Crystals of space group Immm: band gaps

The band gaps shown here were obtained from HSE06@PBE calculations in GPAW 26.7.0 for 10 crystals of space group Immm. Before these calculations, all structures had been relaxed with PBEsol. No calculation was needed for the mean atomic mass, as it was obtained from the formula of each crystal.

| crystal | band gap (eV) | mean atomic mass (u) |
|---|---|---|
| NaLi2F3 | 9.8 | 15.6 |
| Si3GeO8 | 5.9 | 23.7 |
| Mg4ZnO5 | 5.2 | 24.3 |
| ZrSi2SnO8 | 4.3 | 32.8 |
| MgZn2O3 | 3.6 | 33.8 |
| GeSn3O8 | 2.7 | 46.4 |
| Y4InN5 | 1.9 | 54.0 |
| K2PtS2 | 2.4 | 67.5 |
| Rb2PtS2 | 2.4 | 86.0 |
| Cs2PtS2 | 2.3 | 105.0 |

Of all the crystals in the table, NaLi2F3 had the largest band gap (9.8 eV), and Y4InN5 had the smallest band gap (1.9 eV). Crystals with a larger band gap tended to have a lower mean atomic mass. Rb2PtS2 and Y4InN5 went against this. With 2.4 eV, Rb2PtS2 had a larger band gap than Y4InN5, which had 1.9 eV. Even so, the mean atomic mass of Rb2PtS2, 86.0 u, was higher than that of Y4InN5, 54.0 u. The mean band gap was 2.4 eV for the 3 crystals that contain platinum and 4.8 eV for the remaining ones.